**Computed elastic constant C33, elastic constant C13 and longitudinal speed of sound of selected crystals of space group I-4m2**

Listed here are 11 crystals of space group I-4m2 with their elastic constant C33, elastic constant C13 and longitudinal speed of sound. The values were calculated with PBEsol, using Quantum ESPRESSO. The mean atomic mass is not a calculated result but follows directly from the formula.

```
crystal     C33 (GPa)  C13 (GPa)  mean atomic mass (u)  longitudinal speed of sound (km/s)
SiGeSn2O8       424.3      139.0                  38.8                                 7.3
LaNbGe2O8       399.6      120.6                  42.1                                 6.8
HfNiRuSi2       349.5      144.5                  78.9                                 6.0
Al2GaN3         276.9      155.8                  27.6                                 9.1
Al3PN2          165.5      123.8                  23.3                                 9.1
GaIn2P3         105.7       54.9                  65.4                                 5.1
Al2GaBiAs2       90.7       43.8                  80.4                                 4.4
GaIn2As3         87.4       46.1                  87.4                                 4.2
GaIn2Sb3         66.8       35.3                 110.8                                 3.7
Mg3Se2S          61.1       45.1                  43.8                                 5.0
Cd2HgTe3         53.3       37.2                 134.7                                 3.1
```

As a rule, though not without exceptions, the crystals whose elastic constant C13 is higher also have the higher elastic constant C33. One exception is Al2GaN3: its elastic constant C13 of 155.8 GPa is higher than the 139.0 GPa of SiGeSn2O8, but its elastic constant C33, 276.9 GPa, is lower than that of SiGeSn2O8, 424.3 GPa. A mean elastic constant C33 of 86.6 GPa is found for the 3 crystals that contain indium, and one of 227.6 GPa for the remainder.